Listed below are the Young's modulus and elastic constant C33 of 18 crystals that contain platinum, as calculated using SevenNet-0 and the SevenNet code.

| crystal | structure | Young's modulus (GPa) | C33 (GPa) |
|---|---|---|---|
| PtPb2 | P31m | 21.85 | 31.12 |
| Ba2Pt3O8 | R-3m | 55.56 | 103.60 |
| FeHgPt2 | P4/mmm | 38.88 | 121.30 |
| Mn3Ni2PtSb3 | P3m1 | 62.13 | 135.42 |
| Ni2PtSi6 | P-3m1 | 40.48 | 191.85 |
| Al6CoPt3 | P3m1 | 92.97 | 195.57 |
| Al2CuPtRu2 | P4/mmm | 117.84 | 210.30 |
| Fe2Co3Pt3 | P-4m2 | 120.33 | 240.08 |
| GaNiPt6 | P4/mmm | 126.85 | 256.49 |
| CoCuPtRu | P4mm | 146.31 | 256.98 |
| Fe2CoPt | I4/mmm | 95.43 | 260.95 |
| Co3Cu4Pt | P3m1 | 128.36 | 261.00 |
| Co2NiPt | I4/mmm | 146.43 | 263.19 |
| NiPt2Ru | P4/mmm | 204.50 | 287.43 |
| MnCo9PtRu | P3m1 | 147.33 | 312.57 |
| HfCoPtSi2 | I-4m2 | 105.50 | 322.73 |
| CoNiPt | P3m1 | 206.46 | 402.68 |
| Li2PtC2 | P-3m1 | 62.48 | 489.47 |

The Young's modulus ranges from 21.85 GPa for PtPb2 to 206.46 GPa for CoNiPt. For most of the crystals, a higher elastic constant C33 goes together with a higher Young's modulus.

Not all crystals follow this pattern. The elastic constant C33 is higher for Li2PtC2 (489.47 GPa) than for CoCuPtRu (256.98 GPa), whereas the Young's modulus of Li2PtC2 (62.48 GPa) is lower than that of CoCuPtRu (146.31 GPa). The 4 crystals that contain ruthenium have a mean Young's modulus of 154.00 GPa, compared with 93.12 GPa for the remainder.